**Band gap and mean nearest-neighbour distance in a set of crystals of space group P1**

The following table gives the band gap and mean nearest-neighbour distance for 13 crystals of space group P1. The values are results of LDA calculations run in the unnamed plane-wave code. No calculation is involved in the mean atomic mass, which is fixed by the chemical formula.

```
crystal,band gap (eV),mean atomic mass (u),mean nearest-neighbour distance (Å)
Nb2PtIrW2Mo2,0.000,142,2.544
Ba4Se3S5,0.913,79,2.524
TeSe5,0.151,87,2.487
Ba4SeS7,1.177,71,2.460
Pd2As3P,0.258,78,2.335
Pd2AsP3,0.358,63,2.256
Ga2BSbP2,0.258,56,2.149
FeCoPdPtB4,0.000,57,1.954
Si3Ge9N16,3.108,34,1.769
Si2GeN4,3.852,26,1.735
Si9Ge3N16,4.063,25,1.731
SiGe3N4O2,3.434,33,1.721
Si3GeN4O2,4.329,24,1.671
```

The data suggest that mean atomic mass and mean nearest-neighbour distance are linked, in the sense that a larger mean nearest-neighbour distance is mostly found together with a higher mean atomic mass. The trend does not hold for all pairs. The mean atomic mass of TeSe5 is higher than that of Ba4Se3S5 (87 u against 79 u), but its mean nearest-neighbour distance is smaller (2.487 Å against 2.524 Å). The crystals Nb2PtIrW2Mo2 and Si3GeN4O2 mark the two ends of the range in mean nearest-neighbour distance, with 2.544 Å and 1.671 Å, respectively.